The table lists the lattice parameter a, density and band gap of 12 crystals of space group R3m, calculated with MS0 in VASP. The mean atomic mass is not a calculated result but follows from the formula.

| crystal | a (Å) | mean atomic mass (u) | density (g/cm³) | band gap (eV) |
|---|---|---|---|---|
| GeSnSeS | 3.9962 | 75.6 | 5.25 | 0.371 |
| MgZn2S3 | 3.8835 | 41.9 | 3.36 | 3.023 |
| K2TaNbO6 | 5.6819 | 44.8 | 5.71 | 2.884 |
| ZrPbPI | 4.1589 | 114.1 | 6.24 | 0.000 |
| KNbO3 | 5.7026 | 36.0 | 4.53 | 3.039 |
| Zn2HgS3 | 3.9245 | 71.3 | 5.44 | 1.105 |
| Ga2In2Sb3As | 4.4060 | 101.2 | 5.53 | 0.000 |
| Ga2In2AsN3 | 3.5645 | 60.8 | 6.25 | 0.000 |
| BaZrPI | 4.1456 | 96.6 | 5.42 | 0.000 |
| Ga2In2AsP3 | 4.0640 | 67.1 | 4.68 | 0.858 |
| CaZrPI | 4.0309 | 72.3 | 4.64 | 0.000 |
| SrZrPI | 4.1098 | 84.2 | 5.03 | 0.000 |

The lattice parameter a says little about the mean atomic mass in this set of crystals. With one element replaced by the next in its group, the lattice parameter a goes up each time: CaZrPI 4.0309 Å, SrZrPI 4.1098 Å, BaZrPI 4.1456 Å.